Table of net spin moment per atom, work function and density of states near the Fermi level: films that contain aluminium

Below are the net spin moment per atom, work function and density of states near the Fermi level of 7 films that contain aluminium, as calculated using PBEsol in VASP.

```
crystal           crystal structure                    film  net moment per atom (μB)  work function (eV)  DOS within 0.2 eV of the Fermi level (states/eV per atom)
MnAlPt(11-20)              P6_3/mmc                   8.6 Å                      1.19                 4.9                                                        0.7
MnAlNi2(110)                Heusler                   8.1 Å                      1.01                 4.8                                                        0.6
MnAlGe(100)                       –  8 Å, Mn at the surface                      0.79                 4.6                                                        0.6
AlCoRu(001)                       –  8 Å, Ru at the surface                      0.79                 4.6                                                        1.2
AlCoPt(100)                    I4mm                   4.1 Å                      0.60                 4.6                                                        1.0
Al3CoNi(010)                   Imm2                   5.5 Å                      0.15                 4.5                                                        0.8
Al2Co3Cu3(10-10)               R-3m                   3.5 Å                      0.33                 4.4                                                        0.8
```

MnAlPt(11-20) shows the largest work function in the table, at 4.9 eV, whilst Al2Co3Cu3(10-10) shows the smallest, at 4.4 eV. The data suggest that the net spin moment per atom is generally larger for crystals with a larger work function. This does not hold for every pair. Al3CoNi(010) has the larger work function (4.5 eV against 4.4 eV for Al2Co3Cu3(10-10)), yet its net spin moment per atom is smaller: 0.15 μB against 0.33 μB. For the 3 entries that contain manganese, the mean work function is 4.8 eV. The remaining entries have a mean of 4.5 eV.